Computed values of minimum direct gaps for crystals that contain aluminium

For 14 crystals that contain aluminium, the minimum direct gaps given below were calculated with GLLB-SC, using GPAW. The crystal structures were relaxed beforehand with r2SCAN, a different method from the one used for these values. The mean atomic mass given in the table derives from the formula alone.

| crystal | minimum direct gap (eV) | mean atomic mass (u) |
|---|---|---|
| AlBN2 (Pmn2_1) | 7.131 | 16 |
| AlN (wurtzite) | 6.542 | 20 |
| Sc3AlN4 (P-43m) | 4.647 | 27 |
| GaAlN2 (Cm) | 4.640 | 31 |
| Al3InN4 (P3m1) | 2.653 | 31 |
| Ga3AlN4 (C2/m) | 3.078 | 37 |
| AlAgO2 (P6_3/mmc) | 3.612 | 42 |
| AlGa2P3 (I-4m2) | 2.850 | 43 |
| AlB3As4 (P-43m) | 1.303 | 45 |
| AlAgS2 (R-3m) | 3.314 | 50 |
| AlAs (Pa-3) | 1.194 | 51 |
| Al2GaBAs4 (Cm) | 0.635 | 54 |
| Al2Se3 (I4_1md) | 4.463 | 58 |
| AlIn2Sb3 (P3m1) | 0.521 | 104 |

The minimum direct gap is largest for AlBN2, at 7.131 eV, and smallest for AlIn2Sb3, at 0.521 eV. Crystals with a higher mean atomic mass generally have a smaller minimum direct gap. Al2Se3 departs from this tendency: its mean atomic mass is higher than that of Al3InN4 (58 u against 31 u), yet its minimum direct gap is larger (4.463 eV against 2.653 eV). The 3 crystals that contain arsenic have a mean minimum direct gap of 1.044 eV, the others a mean of 3.950 eV.